**Sheets that contain antimony and their ionisation energy and electron affinity**

Each row is one of 10 sheets that contain antimony. The columns give the ionisation energy and electron affinity. These are calculated values (HSE06, VASP). Before these calculations, the structures were relaxed with a different method, PBE+D3(BJ).

| crystal | form | ionisation energy (eV) | electron affinity (eV) |
|---|---|---|---|
| SbBr3 | 4 layers | 7.1 | 4.133 |
| MgSbSe3 | single layer | 6.5 | 4.590 |
| Sb2TeSe2 | 2 layers | 5.3 | 4.629 |
| InSbTe2Se | single layer | 5.8 | 4.750 |
| Sb2Te2Se | single layer | 5.1 | 4.137 |
| Sb4Se3S3 | single layer | 5.9 | 4.815 |
| SbI3 | 3 layers | 6.5 | 3.832 |
| Sb4Te3Se3 | single layer | 5.3 | 4.392 |
| Sb4Te4SeS | 2 layers | 4.9 | 4.261 |
| Sb2Te3 | 2 layers | 4.8 | 4.255 |

Plot ionisation energy against electron affinity for these crystals. The points show no clear pattern. The electron affinity of SbBr3 is 4.133 eV. That of Sb2Te2Se is 4.137 eV, almost the same. Still, their ionisation energy values differ clearly: 7.1 eV and 5.1 eV.